Mean nearest-neighbour distance and band gap of crystals that contain sulfur

This entry collects mean nearest-neighbour distance and band gap of 15 crystals that contain sulfur. We calculated everything with optB86b-vdW, using VASP.

| crystal | mean nearest-neighbour distance (Å) | band gap (eV) |
|---|---|---|
| SiSeS (P3m1) | 2.3880 | 0.604 |
| ReWS4 (P-3m1) | 2.4083 | 0.000 |
| MgPbS2 (P3m1) | 2.5467 | 1.125 |
| InS (NiAs type) | 2.8351 | 0.000 |
| NiS (R3m) | 2.2367 | 0.000 |
| La4Te3S3 (R3m) | 3.0195 | 0.881 |
| Sn2Se3S (Pm) | 2.6768 | 0.552 |
| La2SO2 (P-3m1) | 2.5398 | 3.028 |
| InS (R3m) | 2.5405 | 0.694 |
| Pb2SeS (R-3m) | 3.0047 | 0.343 |
| WTeS (R3m) | 2.5342 | 0.634 |
| SrS (rock salt) | 3.0038 | 2.415 |
| ZrTiSe2S2 (P3m1) | 2.5390 | 0.000 |
| Sb2S3 (P-3m1) | 2.7204 | 0.408 |
| TaTeS (P-6m2) | 2.6506 | 0.000 |

Pb2SeS and SrS sit side by side in mean nearest-neighbour distance, at 3.0047 Å and 3.0038 Å, but come apart in band gap, at 0.343 eV and 2.415 eV. Knowing the mean nearest-neighbour distance here doesn't tell you much about the band gap.